## Table of crystals of space group R3m: volume per atom, formation energy and band gap

Calculated volume per atom, formation energy and band gap are given for 9 crystals of space group R3m. The calculations were done with PBEsol+D3(BJ) in GPAW.

\begin{tabular}{lrrr}
\hline
crystal & volume per atom (Å³) & formation energy (eV/atom) & band gap (eV) \\
\hline
Mg2PBr & 25.724 & -0.77 & 0.37 \\
GaInS2 & 22.392 & -0.65 & 0.97 \\
Mg2PI & 28.134 & -0.69 & 1.11 \\
InBP2 & 17.285 & 0.15 & 0.00 \\
MgSiN2 & 10.674 & -0.99 & 1.60 \\
Mg2PCl & 23.610 & -0.83 & 0.23 \\
CdHgS2 & 24.408 & -0.47 & 0.19 \\
ZnGeN2 & 11.334 & -0.17 & 0.00 \\
BeHgS2 & 18.751 & -0.59 & 0.85 \\
\hline
\end{tabular}

Down one group, with all else kept, the band gap rises step by step: Mg2PCl 0.23 eV, Mg2PBr 0.37 eV, Mg2PI 1.11 eV. When the crystals are compared, a higher formation energy is usually matched by a smaller band gap. Against this tendency, the band gap of GaInS2 (0.97 eV) is larger than that of Mg2PCl (0.23 eV), although GaInS2 has a higher formation energy (−0.65 eV/atom against −0.83 eV/atom).